For 8 crystals that contain zirconium, the formation energy, mean nearest-neighbour distance and density have been calculated with SevenNet-l3i5, using SevenNet. The results are collected in the table below.

```
crystal        structure  formation energy (eV/atom)  mean nearest-neighbour distance (Å)  density (g/cm³)
Ba2CaZr2HfO9        Amm2                      -3.235                               2.2029             6.07
Zr3SiO8            P-43m                      -3.174                               1.9193             5.46
ZrHfSi2O8          I-4m2                      -3.139                               1.7248             5.63
Mg2Zr3O8          P6_3mc                      -3.040                               2.0872             4.41
KScZr2O6            Amm2                      -2.982                               2.1134             4.12
Zr3Te2S              R32                      -1.021                               2.8249             6.91
Zr2Co2SbP            R3m                      -0.774                               2.4885             7.07
ZrNi3         Cu3Au type                      -0.445                               2.6494             8.44
```

Crystals with a larger mean nearest-neighbour distance tend to have a higher density as well, although the relation is not strict. The comparison of KScZr2O6 with ZrHfSi2O8 runs against this tendency. Although the mean nearest-neighbour distance of KScZr2O6 is larger, at 2.1134 Å compared with 1.7248 Å, its density of 4.12 g/cm³ is lower than the 5.63 g/cm³ of ZrHfSi2O8. At the upper end of the range, Zr3Te2S reaches a mean nearest-neighbour distance of 2.8249 Å. At the lower end stands ZrHfSi2O8, with 1.7248 Å.